# Computed defect formation energy and gap between filled and empty levels for point defects in crystals that contain indium

Calculations with LDA, run in SIESTA, supply the defect formation energy and gap between filled and empty levels of the 8 point defects in crystals that contain indium in the table.

```json
[
  {"crystal": "NaInW2O8", "crystal structure": "P2", "defect": "O vacancy (site 4 of 4), cell of 23 atoms", "defect formation energy (eV)": 5.73, "gap between filled and empty levels (eV)": 1.81},
  {"crystal": "In2SeS", "crystal structure": "–", "defect": "S-on-Se antisite, sheet, cell of 36 atoms", "defect formation energy (eV)": -0.27, "gap between filled and empty levels (eV)": 1.79},
  {"crystal": "Ga3In2As2P3", "crystal structure": "Cm", "defect": "In-on-Ga antisite (next to 1 As and 3 P), cell of 30 atoms", "defect formation energy (eV)": 0.34, "gap between filled and empty levels (eV)": 0.83},
  {"crystal": "In4Se3S", "crystal structure": "P3m1", "defect": "S vacancy, cell of 31 atoms", "defect formation energy (eV)": 2.75, "gap between filled and empty levels (eV)": 0.44},
  {"crystal": "In2AsP", "crystal structure": "P-4m2", "defect": "As vacancy, cell of 31 atoms", "defect formation energy (eV)": 2.26, "gap between filled and empty levels (eV)": 0.00},
  {"crystal": "In6Sb2As3P", "crystal structure": "Pmm2", "defect": "Sb vacancy (site 2 of 2), cell of 23 atoms", "defect formation energy (eV)": 1.92, "gap between filled and empty levels (eV)": 0.00},
  {"crystal": "Al4In2P5N", "crystal structure": "Cm", "defect": "P-on-Al antisite (site 3 of 4), cell of 24 atoms", "defect formation energy (eV)": 2.31, "gap between filled and empty levels (eV)": 0.00},
  {"crystal": "InP", "crystal structure": "zinc blende", "defect": "Cu interstitial, cell of 33 atoms", "defect formation energy (eV)": 1.94, "gap between filled and empty levels (eV)": 0.00}
]
```

A mean gap between filled and empty levels of 0.17 eV characterizes the 5 crystals that contain phosphorus, while the remaining crystals average 1.35 eV. We find no clear connection between the defect formation energy and the gap between filled and empty levels among these crystals.